Computed band gap, effective hole mass and formation energy for crystals of space group I-4

For 12 crystals of space group I-4, we calculated the band gap, effective hole mass and formation energy with PBE, using VASP. The results are collected in the table below. Unlike the other columns, the mean atomic mass is fixed by the formula and was not calculated.

| crystal | band gap (eV) | hole mass (mₑ) | mean atomic mass (u) | formation energy (eV/atom) |
|---|---|---|---|---|
| Zn4TeSe2S | 1.151 | 0.232 | 72.4 | −0.645 |
| Si9Pb | 0.497 | 0.200 | 46.0 | 0.115 |
| CsP4F13 | 4.644 | 4.342 | 28.0 | −2.400 |
| Al2CuAgSe4 | 0.864 | 0.390 | 67.7 | −0.618 |
| TiSiO4 | 3.999 | 1.661 | 23.3 | −2.925 |
| BeCdSi2P4 | 1.369 | 0.310 | 37.7 | −0.256 |
| ZnCdBi4S8 | 1.208 | 1.346 | 90.7 | −0.393 |
| AlGaCu2S4 | 1.125 | 0.535 | 44.0 | −0.697 |
| Si9Sn | 0.618 | 0.209 | 37.1 | 0.045 |
| LiScZrHfO6 | 3.068 | 1.269 | 41.8 | −3.061 |
| Sc2CdS4 | 2.365 | 2.471 | 47.2 | −1.335 |
| Li2AlGaTe4 | 1.701 | 0.382 | 77.6 | −0.675 |

A higher formation energy is mostly accompanied by a smaller band gap in this set, though not in every case. Compared with AlGaCu2S4, BeCdSi2P4 has a higher formation energy (−0.256 eV/atom versus −0.697 eV/atom) but a band gap that is larger (1.369 eV versus 1.125 eV), contrary to the general tendency. The values of the formation energy span a range between LiScZrHfO6, at −3.061 eV/atom, and Si9Pb, at 0.115 eV/atom.